Using VASP 6.6.1 with TPSS, I calculated the density, minimum direct gap and volume per atom of 9 crystals that contain carbon, as listed below. The mean atomic mass did not need a calculation and simply followed from the chemical formula.

```
crystal          density (g/cm³)  mean atomic mass (u)  minimum direct gap (eV)  volume per atom (Å³)
SiC3 (P-4m2)               3.301                 16.03                      1.9                  8.06
SiC (R3m)                  3.204                 20.05                      3.2                 10.39
CO2 (Fd-3m)                2.283                 14.67                      4.0                 10.67
TiSiC2 (P3m1)              3.534                 24.99                      1.0                 11.75
Hf2CN4 (P-3m1)             8.166                 60.72                      2.8                 12.35
In4CO4 (Cmc2_1)            5.157                 59.48                      1.1                 19.15
K2PtC2 (P-3m1)             4.017                 59.46                      1.0                 24.58
Rb2PtC2 (P-3m1)            4.778                 78.01                      1.2                 27.11
Cs2PtC2 (P-3m1)            5.399                 96.98                      1.3                 29.83
```

- There was a general tendency for a higher density to go with a higher mean atomic mass.
- SiC3 and SiC did not fit this. The density of SiC3 was higher (3.301 g/cm³ against 3.204 g/cm³), but its mean atomic mass was lower, 16.03 u against 20.05 u.
- Density is the mean atomic mass over the volume per atom. For SiC the volume per atom was 10.39 Å³, against 8.06 Å³ for SiC3, which was enough to make SiC the less dense crystal even with its heavier atoms.